**Computed elastic constant C33, bulk modulus, density and elastic constant C44 for a set of crystals that contain indium**

Listed below are the elastic constant C33, bulk modulus, density and elastic constant C44 of 20 crystals that contain indium, each computed at the MACE-MPA-0 level with MACE.

| crystal | structure | C33 (GPa) | bulk modulus (GPa) | density (g/cm³) | C44 (GPa) |
|---|---|---|---|---|---|
| AlInIr6 | P4/mmm | 352.39 | 265.4 | 17.781 | 133.72 |
| Sc3In2N5 | I4/mmm | 261.67 | 170.5 | 5.950 | 125.04 |
| AlInO3 | R3c | 231.52 | 167.2 | 5.973 | 84.40 |
| Zn2Ga3InO8 | R-3m | 285.67 | 158.8 | 6.056 | 61.50 |
| Y2GaInO6 | P-6m2 | 223.74 | 155.5 | 5.542 | 85.35 |
| MgAlInO4 | R3m | 257.43 | 153.9 | 4.730 | 72.91 |
| YInN2 | P4/mmm | 240.17 | 148.3 | 6.871 | 85.98 |
| Y2AlInN4 | P-4m2 | 146.88 | 126.5 | 5.191 | 40.64 |
| InB5Sb4P2 | P3m1 | 190.52 | 110.0 | 5.338 | 35.52 |
| In2Ni3Pd | P-6m2 | 178.39 | 99.1 | 8.500 | 30.58 |
| Al2Ga3InP3N3 | P31m | 174.13 | 87.8 | 4.436 | 40.54 |
| LaInPt | P-62m | 102.85 | 82.2 | 10.213 | 44.87 |
| Al3GaIn4P8 | P3m1 | 140.59 | 78.3 | 3.775 | 32.68 |
| In2AsP | P-4m2 | 79.93 | 60.9 | 4.960 | 34.18 |
| Al5In2 | R-3m | 80.82 | 53.3 | 4.413 | 13.44 |
| GaInSbAs | R3m | 90.90 | 47.6 | 5.244 | 19.08 |
| LiInS2 | R3m | 86.99 | 46.5 | 3.672 | 3.06 |
| In5Sb3AsP | R3m | 75.85 | 45.1 | 5.291 | 15.74 |
| GaIn3Sb4 | R3m | 80.69 | 42.5 | 5.416 | 15.96 |
| CaIn2Se4 | I-42m | 26.88 | 24.1 | 4.224 | 4.74 |

Among these crystals, the elastic constant C44 reached its maximum of 133.72 GPa for AlInIr6 and its minimum of 3.06 GPa for LiInS2. In most cases, a higher elastic constant C44 was accompanied by a higher bulk modulus. For YInN2 and Zn2Ga3InO8, the relation was reversed: YInN2 had the higher elastic constant C44 (85.98 GPa, compared with 61.50 GPa), yet its bulk modulus (148.3 GPa) was lower than that of Zn2Ga3InO8 (158.8 GPa). An additional deviation was observed between LaInPt and InB5Sb4P2. Compared with InB5Sb4P2, LaInPt showed a higher elastic constant C44 (44.87 GPa against 35.52 GPa), while its bulk modulus was lower (82.2 GPa against 110.0 GPa). Grouping the crystals showed that the 4 that contain antimony had an average elastic constant C44 of 21.57 GPa, while the remaining ones had an average of 55.85 GPa.